Crystals that contain nitrogen: band gaps

Values for band gaps of 14 crystals that contain nitrogen come from TASK calculations run in GPAW. Relaxation was done separately, with r2SCAN. Only the mean atomic mass is not a calculated value. It follows from the formula.

| crystal | structure | mean atomic mass (u) | band gap (eV) |
|---|---|---|---|
| YN | P6_3/mmc | 51.46 | 1.71 |
| In4PN3 | P6_3mc | 66.53 | 0.42 |
| YAlN2 | C2/m | 35.98 | 2.08 |
| AlN | wurtzite | 20.49 | 5.87 |
| ScN | zinc blende | 29.48 | 3.51 |
| MoN2 | P-6m2 | 41.32 | 1.10 |
| Sc2AlN3 | Immm | 26.49 | 1.29 |
| Ga6As3P2N | P3m1 | 59.92 | 0.00 |
| Sc2BN3 | P6_3mc | 23.79 | 2.83 |
| InAlN2 | I-42d | 42.45 | 2.33 |
| YInN2 | C2/m | 57.94 | 2.14 |
| GaAl3N4 | P-4m2 | 25.84 | 4.54 |
| GaBN2 | P-4m2 | 27.14 | 4.19 |
| LiCNO | R3m | 12.24 | 7.07 |

LiCNO tops the table in band gap with 7.07 eV, while Ga6As3P2N sits at the bottom with 0.00 eV. A higher mean atomic mass usually goes with a smaller band gap. InAlN2 breaks the pattern relative to Sc2AlN3, with a higher mean atomic mass (42.45 u vs 26.49 u) but a larger band gap (2.33 eV vs 1.29 eV).